## The effective hole mass and band gap of crystals that contain hafnium

Calculations with WC, run in Quantum ESPRESSO 7.5, supply the effective hole mass and band gap of the 7 crystals that contain hafnium in the table. The structures we use had previously been relaxed with a different method, PBEsol. Unlike the other columns, the mean atomic mass needs no calculation, since the formula fixes it.

| crystal | structure | hole mass (mₑ) | band gap (eV) | mean atomic mass (u) |
|---|---|---|---|---|
| BaHfS3 | P4mm | 0.5 | 0.53 | 82.40 |
| Hf2Pb3O7 | I4/mmm | 0.5 | 2.01 | 90.88 |
| HfGeO4 | P-42_1m | 1.9 | 2.50 | 52.52 |
| ZrHfTiPb3O9 | P3m1 | 0.7 | 2.79 | 72.21 |
| ZrHfTiSiO8 | I-4 | 2.3 | 3.19 | 39.47 |
| ZrHfTiGeO8 | I-4 | 2.0 | 3.26 | 43.18 |
| ZrHf2TiO8 | I-4 | 1.6 | 3.43 | 52.01 |

The 4 crystals that contain zirconium have a mean effective hole mass of 1.6 mₑ, the others one of 1.0 mₑ. Crystals with a higher mean atomic mass tend to have a smaller effective hole mass. Compare HfGeO4 with ZrHf2TiO8: the mean atomic mass of HfGeO4, 52.52 u, exceeds that of ZrHf2TiO8, 52.01 u, yet the effective hole mass of HfGeO4, 1.9 mₑ, is larger than the 1.6 mₑ of ZrHf2TiO8.